# Crystals of space group Imm2: maximum zone-centre phonon frequency without LO shift, mean nearest-neighbour distance and density

For 12 crystals of space group Imm2, maximum zone-centre phonon frequency without LO shift, mean nearest-neighbour distance and density were computed at the LDA level using SIESTA 5.4.2 and are summarized in the table.

```
crystal     max. phonon at Γ, no LO shift (cm⁻¹)  mean nearest-neighbour distance (Å)  density (g/cm³)
WMo3S8                                     474.1                               2.3892              6.0
TaNbP2                                     410.1                               2.5005              9.1
Zn7SeS6                                    370.8                               2.2968              4.6
Al2GaAs3                                   365.2                               2.4489              4.3
Mg3Te2Se                                   288.5                               2.6437              3.7
TiNbMo2                                    273.2                               2.6816              8.8
Ga3Sb2As                                   261.4                               2.5147              5.6
Zn3Te2Se                                   230.5                               2.5059              5.7
GaIn2Sb2As                                 224.9                               2.6541              5.7
Cd4HgSe5                                   211.1                               2.5957              6.4
Cd3Te2Se                                   195.6                               2.6714              6.0
Cd4HgTe5                                   169.6                               2.7641              6.6
```

Among the listed crystals, maximum zone-centre phonon frequency without LO shift is highest for WMo3S8 (474.1 cm⁻¹) and lowest for Cd4HgTe5 (169.6 cm⁻¹). A larger mean nearest-neighbour distance is mostly accompanied by a lower maximum zone-centre phonon frequency without LO shift. Compared with Cd4HgSe5, TiNbMo2 has a larger mean nearest-neighbour distance (2.6816 Å against 2.5957 Å), while its maximum zone-centre phonon frequency without LO shift is higher (273.2 cm⁻¹ against 211.1 cm⁻¹). Another exception concerns Mg3Te2Se and Zn3Te2Se. Although Mg3Te2Se has the larger mean nearest-neighbour distance of the two (2.6437 Å against 2.5059 Å), the maximum zone-centre phonon frequency without LO shift of Mg3Te2Se is higher (288.5 cm⁻¹ against 230.5 cm⁻¹). Despite similar mean nearest-neighbour distance (2.5005 Å for TaNbP2, 2.5147 Å for Ga3Sb2As), the maximum zone-centre phonon frequency without LO shift differs markedly: 410.1 cm⁻¹ against 261.4 cm⁻¹. Mean maximum zone-centre phonon frequency without LO shift: 192.1 cm⁻¹ for the 3 crystals that contain cadmium, 322.1 cm⁻¹ for the rest.